Using VASP 6.6.1 with optB86b-vdW+U, we computed band gaps for 7 crystals of four elements. The values follow. The geometries come from an earlier HSE06 relaxation. Mean atomic masses come directly from the formulas, not from the calculations.

<table>
<tr><th>crystal</th><th>band gap (eV)</th><th>mean atomic mass (u)</th></tr>
<tr><td>Zn2GaAgSe4 (I-42m)</td><td>0.84</td><td>78.03</td></tr>
<tr><td>CdCu2SiS4 (Pmn2_1)</td><td>1.54</td><td>49.48</td></tr>
<tr><td>MnCu2SiS4 (Pmn2_1)</td><td>1.84</td><td>42.29</td></tr>
<tr><td>ZnCu2SiS4 (Pmn2_1)</td><td>1.86</td><td>43.60</td></tr>
<tr><td>Ba3Zr2TiO9 (P-3m1)</td><td>2.90</td><td>52.42</td></tr>
<tr><td>Ba3Zr2PbO9 (P-3m1)</td><td>3.03</td><td>63.04</td></tr>
<tr><td>Ba3Zr2HfO9 (P-3m1)</td><td>3.35</td><td>61.13</td></tr>
</table>

Across these crystals, the band gap says little about the mean atomic mass. With 3.35 eV, Ba3Zr2HfO9 tops the table in band gap. At the bottom is Zn2GaAgSe4, with 0.84 eV. Crystals that contain oxygen (3 in all) average 3.09 eV in band gap, against 1.52 eV for the remaining ones. Some of these crystals exist only on paper, and calculations of this kind do not show which can be made.